The distance to the site's neighbours and change in volume per atom of 10 bismuth-doped crystals that contain sulfur were computed with r2SCAN in the unnamed code. The table collects the results.

\begin{tabular}{lrrrr}
\hline
crystal & crystal structure & defect & mean distance to neighbours (Å) & change in volume (\%) \\
\hline
CoNi2S4 & spinel & Bi-doped, cell of 28 atoms & 2.57 & 8.55 \\
Cu3SbS4 & I-42m & Bi-doped, cell of 32 atoms & 2.61 & 1.16 \\
CdCu2GeS4 & Pmn2\_1 & Bi-doped, cell of 32 atoms & 2.62 & 3.41 \\
SrSnS3 & Pnma & Bi-doped, cell of 40 atoms & 2.74 & 0.88 \\
Mg4ZnHgSe2S4 & Cm & Bi-doped, cell of 24 atoms & 2.75 & 4.16 \\
Hg4TeS3 & P-43m & Bi-doped, cell of 32 atoms & 2.77 & 0.57 \\
Cd4Te3S & Pmm2 & Bi-doped, cell of 32 atoms & 2.83 & 0.30 \\
Pb7Se2S5 & P-1 & Bi-doped, cell of 28 atoms & 2.91 & -0.18 \\
Pb5Se3S2 & C2/m & Bi-doped, cell of 30 atoms & 2.93 & -0.10 \\
SnPb5Te4S2 & Pm & Bi-doped, cell of 24 atoms & 3.11 & -0.67 \\
\hline
\end{tabular}

At 3.11 Å, the distance to the site's neighbours of Bi-doped SnPb5Te4S2 is the largest in the set. The distance to the site's neighbours of Bi-doped CoNi2S4 is the smallest, at 2.57 Å. The distance to the site's neighbours tends to fall as the change in volume per atom rises.

For Bi-doped Mg4ZnHgSe2S4 and Bi-doped Cu3SbS4 the order is not as expected. Bi-doped Mg4ZnHgSe2S4 has a larger change in volume per atom (4.16 % against 1.16 %) and a larger distance to the site's neighbours (2.75 Å against 2.61 Å). Crystals that contain lead (3 of them) have a mean distance to the site's neighbours of 2.98 Å, compared with 2.70 Å for the others.